**Table of degree of spin polarisation near the Fermi level and Fermi velocity for crystals of two elements**

Below are 12 crystals of two elements with their degree of spin polarisation near the Fermi level and Fermi velocity. The values come from MS2 calculations in VASP. The geometries used here come from relaxations with PBEsol. The mean atomic mass is fixed by the formula and is not an output of the calculations.

```
crystal           degree of spin polarisation (%)  mean Fermi velocity (×10⁵ m/s)  mean atomic mass (u)
CoCu3 (R-3m)                                29.52                            6.12                  62.4
FeCo (Cmmm)                                 42.40                            5.43                  57.4
FeNi2 (I4/mmm)                              49.07                            4.87                  57.7
FeRu (R-3m)                                  3.38                            4.82                  78.5
Ni3Pt (Pmmm)                                44.88                            4.20                  92.8
CoRh (WC type)                              35.56                            4.16                  80.9
CoPt (R-3m)                                 68.35                            4.05                 127.0
FePt (CsCl type)                            71.89                            3.96                 125.5
CrTe (NiAs type)                            40.88                            3.87                  89.8
FeNi (R-3m)                                 64.40                            3.79                  57.3
FePd (CsCl type)                            73.44                            3.63                  81.1
FeNi (CsCl type)                            71.09                            3.61                  57.3
```

The extremes of degree of spin polarisation near the Fermi level are FePd with 73.44 % and FeRu with 3.38 %. Where the degree of spin polarisation near the Fermi level is higher, the Fermi velocity is mostly lower. FeNi2 and CoRh go against this: FeNi2 has the higher degree of spin polarisation near the Fermi level (49.07 % against 35.56 %), yet its Fermi velocity is higher (4.87 ×10⁵ m/s against 4.16 ×10⁵ m/s). The series FeNi (CsCl type) 71.09 %, FePd 73.44 %, FePt 71.89 % varies one element down a group, yet the degree of spin polarisation near the Fermi level shows no steady trend.